Calculated bulk modulus, Young's modulus, volume per atom and formation energy of crystals that contain silver

Here 12 crystals that contain silver are set out with their bulk modulus, Young's modulus, volume per atom and formation energy. None of these figures is measured: each was computed with PET-OMat-S in UPET.

| crystal | structure | bulk modulus (GPa) | Young's modulus (GPa) | volume per atom (Å³) | formation energy (eV/atom) |
|---|---|---|---|---|---|
| K4NaAgCl6 | Cmmm | 17.66 | 23.55 | 29.29 | −1.79 |
| GaInAg2Te4 | Ama2 | 35.90 | 31.43 | 33.73 | −0.25 |
| CdAg2SnTe2Se2 | Ama2 | 35.52 | 21.74 | 32.18 | −0.23 |
| AlCoAgAs | Pm | 99.19 | 85.40 | 15.66 | −0.05 |
| Ag5AuPt6 | I4/mmm | 144.47 | 107.71 | 16.56 | −0.02 |
| Tl2CuAgSn4P8 | C2 | 56.67 | 68.36 | 25.37 | 0.01 |
| CuAgSn | half-Heusler | 77.88 | 55.18 | 19.77 | 0.04 |
| AlCo2Ag | Heusler | 149.98 | 110.20 | 13.01 | 0.08 |
| CeCo3Ag2 | P6/mmm | 109.34 | 120.94 | 16.81 | 0.14 |
| InCoAgPd | P3m1 | 102.50 | 78.68 | 16.71 | 0.16 |
| NiAg3 | Pnnm | 106.86 | 90.27 | 15.99 | 0.17 |
| CoAg | WC type | 124.84 | 116.22 | 14.55 | 0.44 |

The bulk modulus and the Young's modulus broadly rise together: the crystals with a higher bulk modulus are, for the most part, those with a higher Young's modulus. Compare Ag5AuPt6 with CeCo3Ag2: Ag5AuPt6 has the higher bulk modulus, 144.47 GPa as against 109.34 GPa, and yet its Young's modulus (107.71 GPa) is lower than that of CeCo3Ag2 (120.94 GPa). Splitting the table, the mean Young's modulus is 102.29 GPa for the 5 crystals that contain cobalt and 56.89 GPa for the remaining ones.

These calculations say nothing about whether each crystal can be made, and a number of them exist only on paper.